Films that contain hafnium: work function and density of states near the Fermi level

For 10 films that contain hafnium I computed the work function and density of states near the Fermi level with AM05 in SIESTA, and the results are collected in the table below. These calculations start from structures that had already been relaxed with PBEsol.

| crystal | crystal structure | film | work function (eV) | DOS within 0.2 eV of the Fermi level (states/eV per atom) |
|---|---|---|---|---|
| HfTi2Nb3C6(100) | C2/m | 19.9 Å | 3.77 | 0.3 |
| HfTiSi4(110) | F222 | 4.2 Å | 3.33 | 0.4 |
| Zr3Hf2Ta5N5(100) | – | 8 Å, Hf at the surface | 3.47 | 0.8 |
| HfAlPd(110) | half-Heusler | 8.7 Å | 3.54 | 1.0 |
| HfTiN(100) | Pmn2_1 | 4.7 Å | 2.92 | 1.0 |
| HfTi2N3(10-10) | P-3m1 | 10.6 Å | 3.63 | 0.4 |
| HfTiGe2(010) | Amm2 | 3.8 Å | 3.75 | 1.1 |
| HfTaCrN3(010) | Imm2 | 8.7 Å | 2.77 | 0.3 |
| Hf3C2N(010) | Immm | 9.1 Å | 3.04 | 0.2 |
| HfTa4C5(100) | C2/m | 18.2 Å | 4.16 | 0.3 |

Of all the entries, HfTiGe2(010) shows the highest density of states near the Fermi level (1.1 states/eV per atom) and Hf3C2N(010) the lowest (0.2 states/eV per atom). Comparing the work function with the density of states near the Fermi level row by row, no consistent pattern shows up. HfTi2Nb3C6(100) and HfTiGe2(010) have nearly the same work function (3.77 eV and 3.75 eV), yet their density of states near the Fermi level differs clearly, at 0.3 states/eV per atom and 1.1 states/eV per atom. Averaged over the 3 entries that contain carbon, the density of states near the Fermi level is 0.3 states/eV per atom, while the remaining crystals average 0.7 states/eV per atom.